Ionisation energy, band gap and electron affinity for a set of sheets that contain arsenic

The values below are calculated, not measured. They give the ionisation energy, band gap and electron affinity of 10 sheets that contain arsenic, from HSE06@PBE runs in GPAW. The structures used here come from an earlier relaxation with r2SCAN+D3(BJ).

```json
[
  {"crystal": "As2Se3", "form": "2 layers", "ionisation energy (eV)": 5.4, "band gap (eV)": 1.2, "electron affinity (eV)": 4.21},
  {"crystal": "As2O3", "form": "3 layers", "ionisation energy (eV)": 6.7, "band gap (eV)": 4.8, "electron affinity (eV)": 1.85},
  {"crystal": "GeAsSe", "form": "2 layers", "ionisation energy (eV)": 6.1, "band gap (eV)": 2.6, "electron affinity (eV)": 3.57},
  {"crystal": "AsPTe3", "form": "2 layers", "ionisation energy (eV)": 4.7, "band gap (eV)": 0.7, "electron affinity (eV)": 3.99},
  {"crystal": "SbAsO4", "form": "2 layers", "ionisation energy (eV)": 7.3, "band gap (eV)": 4.8, "electron affinity (eV)": 2.48},
  {"crystal": "AsPO4", "form": "single layer", "ionisation energy (eV)": 10.1, "band gap (eV)": 6.4, "electron affinity (eV)": 3.69},
  {"crystal": "GeAs", "form": "single layer", "ionisation energy (eV)": 5.5, "band gap (eV)": 2.1, "electron affinity (eV)": 3.40},
  {"crystal": "As2Te3", "form": "2 layers", "ionisation energy (eV)": 4.9, "band gap (eV)": 0.9, "electron affinity (eV)": 4.03},
  {"crystal": "As2S3", "form": "single layer", "ionisation energy (eV)": 6.5, "band gap (eV)": 3.2, "electron affinity (eV)": 3.29},
  {"crystal": "B2AsN", "form": "2 layers", "ionisation energy (eV)": 5.8, "band gap (eV)": 2.5, "electron affinity (eV)": 3.36}
]
```

AsPO4 has the highest ionisation energy in the table, 10.1 eV. AsPTe3 has the lowest, 4.7 eV. In most cases, a crystal with a higher ionisation energy also has a larger band gap. This is a tendency, not a law.